**Results for elemental crystals: density and mean nearest-neighbour distance**

Each of the 8 elemental crystals in the table has its density and mean nearest-neighbour distance listed, as calculated with vdW-DF-cx in SIESTA 5.4.2.

| crystal | structure | density (g/cm³) | mean nearest-neighbour distance (Å) |
|---|---|---|---|
| Li | R-3m | 0.552 | 3.0898 |
| Ca | fcc | 1.669 | 3.8347 |
| S | Cmmm | 3.146 | 2.5666 |
| Se | P3_121 | 5.407 | 2.5191 |
| Te | P3_121 | 6.397 | 2.9643 |
| Nb | bcc | 8.735 | 2.8416 |
| Ag | fcc | 10.580 | 2.8822 |
| Hf | hcp | 13.621 | 3.1032 |

The largest mean nearest-neighbour distance in the table belongs to Ca, at 3.8347 Å. At the other end is Se, with 2.5191 Å. The densities do not follow the mean nearest-neighbour distances in any recognisable pattern. For Li and Hf the mean nearest-neighbour distance is almost the same, 3.0898 Å and 3.1032 Å, but the densities differ clearly, at 0.552 g/cm³ and 13.621 g/cm³.